### Computed volume per atom, density and band gap of crystals of 5 elements

This entry records volume per atom, density and band gap of 8 crystals of 5 elements. The values were calculated with PBE, using the unnamed plane-wave code. The mean atomic mass was derived from the formula alone.

| crystal | structure | volume per atom (Å³) | mean atomic mass (u) | density (g/cm³) | band gap (eV) |
|---|---|---|---|---|---|
| Cu5AgRhIr4Ru | P1 | 13.71 | 116.54 | 14.1 | 0.00 |
| NiPdIrWMo | Cm | 14.66 | 127.42 | 14.4 | 0.00 |
| HfTiTaWN4 | P1 | 10.63 | 80.90 | 12.6 | 0.00 |
| Hf2Pd2Se2Br2O3 | Immm | 22.59 | 85.05 | 6.3 | 0.00 |
| Mg3Ga2GeSn2P8 | P1 | 23.82 | 48.14 | 3.4 | 0.06 |
| KCdCO3F | P-6m2 | 14.61 | 32.93 | 3.7 | 1.78 |
| ZrTaSiBiO8 | P1 | 12.02 | 53.10 | 7.3 | 3.05 |
| KCdCO3F | P-6c2 | 15.36 | 32.93 | 3.6 | 3.07 |

On the whole, a higher mean atomic mass went with a smaller band gap in this table. Against this tendency, ZrTaSiBiO8 had a higher mean atomic mass than Mg3Ga2GeSn2P8 (53.10 u and 48.14 u) but a larger band gap (3.05 eV and 0.06 eV). The 4 crystals that contain oxygen had a mean band gap of 1.97 eV, the others one of 0.01 eV.

The band gaps from PBE are likely to be smaller than measured band gaps, as is usual for this method. Volumes from PBE are usually slightly larger than measured ones, which makes the densities slightly too low.